The formation energy and lattice parameter a of crystals of the CsCl type

Listed below are 10 crystals of the CsCl type together with their formation energy and lattice parameter a, as calculated in VASP 6.6.1 at the RPBE level.

| crystal | formation energy (eV/atom) | a (Å) |
|---|---|---|
| AlRh | -1.0663 | 3.0191 |
| AlIr | -0.9376 | 3.0308 |
| AlPd | -0.8483 | 3.0973 |
| AlCo | -0.5768 | 2.8723 |
| FeSi | -0.4264 | 2.7746 |
| GaIr | -0.3565 | 3.0770 |
| CaCd | -0.3461 | 3.9227 |
| GaNi | -0.3398 | 2.9478 |
| GaRu | -0.2557 | 3.0501 |
| GaCo | -0.2279 | 2.9084 |

The formation energy and the lattice parameter a show no obvious connection across these crystals. For the formation energy, the extremes are GaCo (-0.2279 eV/atom) and AlRh (-1.0663 eV/atom), the former being the highest and the latter the lowest. The series AlCo -0.5768 eV/atom, AlRh -1.0663 eV/atom, AlIr -0.9376 eV/atom replaces one element by the next one down its group, and the formation energy goes up at some steps and down at others.